### Values of ionisation energy and electron affinity for sheets that contain selenium

We calculated ionisation energy and electron affinity for 17 sheets that contain selenium. The method was HSE03 and the program was VASP. The results are collected in the table below. A different method, PBE, was used to relax the structures first.

| crystal | ionisation energy (eV) | electron affinity (eV) |
|---|---|---|
| Ge2TeSe | 4.5 | 3.3 |
| GeSe | 4.7 | 3.3 |
| InSe | 5.8 | 3.6 |
| In2TeSe | 5.5 | 3.7 |
| GaSe | 6.2 | 3.7 |
| Ga7InSe5S3 | 6.3 | 3.9 |
| Mo3Se2S4 | 6.0 | 4.1 |
| Ga2In6Se5S3 | 6.4 | 4.2 |
| SbAsTe2Se | 5.2 | 4.3 |
| Sc2TeSe2 | 5.9 | 4.6 |
| ZrHf3Se8 | 6.0 | 4.9 |
| Hf2Se3S | 6.1 | 5.0 |
| Hf2SeS3 | 6.5 | 5.0 |
| Zr3Se5S | 6.1 | 5.0 |
| HfSeS | 6.2 | 5.0 |
| HfSn3SeS7 | 7.1 | 5.8 |
| TiSn3SeS7 | 7.0 | 5.9 |

For the ionisation energy, the two ends of the range are HfSn3SeS7 and Ge2TeSe. HfSn3SeS7 sits at the top with 7.1 eV, and Ge2TeSe sits at the bottom with 4.5 eV. Most crystals with a larger electron affinity also have a higher ionisation energy. This is a tendency, not a strict rule. Sc2TeSe2 and GaSe go against this tendency. Sc2TeSe2 has the larger electron affinity of the two (4.6 eV and 3.7 eV), but its ionisation energy of 5.9 eV is lower than that of GaSe, which is 6.2 eV. The 9 crystals that contain sulfur have a mean ionisation energy of 6.4 eV. For the rest, the mean is 5.5 eV.